### On the Fermi velocity, c-axis Drude plasma energy and product of resistivity and mean free path of crystals of two elements

Below are the Fermi velocity, c-axis Drude plasma energy and product of resistivity and mean free path of 17 crystals of two elements. All values were calculated with PBEsol in the unnamed code.

| crystal | mean Fermi velocity (×10⁵ m/s) | c-axis Drude plasma energy (eV) | resistivity × mean free path (×10⁻¹⁶ Ω m²) |
|---|---|---|---|
| RhW (P4/mmm) | 7.648 | 6.79 | 7.63 |
| WMo (P4/nmm) | 5.285 | 7.49 | 7.60 |
| In3Ag (P-3m1) | 10.375 | 9.01 | 8.38 |
| TiAl2 (P-3m1) | 3.906 | 4.64 | 7.73 |
| PtRu2 (CdI2 type) | 5.234 | 6.13 | 4.70 |
| PtRh3 (I4/mmm) | 4.114 | 8.60 | 3.53 |
| Ag3Ir (P-6m2) | 4.867 | 5.64 | 8.49 |
| WMo2 (P-3m1) | 7.622 | 8.32 | 6.76 |
| Ag3Sn (P-3m1) | 11.122 | 7.71 | 9.50 |
| WSi (WC type) | 4.910 | 4.43 | 17.69 |
| PdPt3 (I4/mmm) | 3.271 | 6.35 | 4.41 |
| CuPt3 (I4/mmm) | 2.613 | 4.38 | 7.52 |
| Ta3W (P4/mmm) | 5.728 | 7.81 | 5.13 |
| Cu2Pt (CdI2 type) | 8.415 | 6.30 | 8.08 |
| TiRu3 (I4/mmm) | 3.451 | 5.88 | 6.05 |
| Pd2W (I4/mmm) | 1.894 | 1.93 | 33.11 |
| RhTe (NiAs type) | 5.675 | 6.54 | 10.05 |

Where the Fermi velocity was higher, the c-axis Drude plasma energy was usually higher too. A counterexample was Cu2Pt compared with PtRh3. Its Fermi velocity of 8.415 ×10⁵ m/s exceeded the 4.114 ×10⁵ m/s of PtRh3, but its c-axis Drude plasma energy of 6.30 eV was lower than the 8.60 eV of PtRh3.